Here 16 crystals that contain phosphorus are listed with formation energy, mean nearest-neighbour distance and band gap. These values were calculated in VASP with SCAN+rVV10. The column of mean atomic mass needs no calculation. The formula fixes it.

| crystal | formation energy (eV/atom) | mean atomic mass (u) | mean nearest-neighbour distance (Å) | band gap (eV) |
|---|---|---|---|---|
| Li2CuPS4 (I-4) | -0.91 | 30 | 2.1727 | 2.5 |
| Ga3AsP2 (I-4m2) | -0.41 | 58 | 2.3757 | 1.6 |
| Al2GaInP4 (P3m1) | -0.53 | 45 | 2.3802 | 1.5 |
| AlSiP (P3m1) | -0.44 | 29 | 2.3279 | 1.3 |
| AlGaBP3 (P3m1) | -0.32 | 33 | 2.1594 | 1.3 |
| Al4SbAs2P (P-42m) | -0.48 | 51 | 2.4481 | 0.9 |
| Al3CuP2Te2 (P-4m2) | -0.51 | 58 | 2.4392 | 0.8 |
| AlGaPN (Pmc2_1) | -0.72 | 35 | 2.0377 | 0.5 |
| Ga4InSb4P (I-4) | -0.16 | 91 | 2.5292 | 0.3 |
| SiSnPb2P4 (I-4) | 0.08 | 86 | 2.4435 | 0.2 |
| Mo6As5P (P-62m) | -0.32 | 82 | 2.4936 | 0.0 |
| Mo3As2P (P-62c) | -0.38 | 78 | 2.4947 | 0.0 |
| In4SbAs2P (P-42m) | -0.23 | 95 | 2.6221 | 0.0 |
| AlPbP (P3m1) | -0.26 | 88 | 2.4834 | 0.0 |
| Mo3AsP2 (P-62c) | -0.51 | 71 | 2.4580 | 0.0 |
| GaPd5P (P4/mmm) | -0.60 | 90 | 2.4966 | 0.0 |

Crystals with a higher mean atomic mass mostly have a smaller band gap. The rule has exceptions. The tendency fails for Ga4InSb4P and Mo3As2P. The mean atomic mass is 91 u for Ga4InSb4P and 78 u for Mo3As2P. The band gap is 0.3 eV for Ga4InSb4P and 0.0 eV for Mo3As2P, so that of Ga4InSb4P is larger. The 3 crystals that contain molybdenum have a mean band gap of 0.0 eV. For the others the mean is 0.8 eV.

Calculations of this kind do not show whether all of these crystals can be made. Some of them exist only on paper.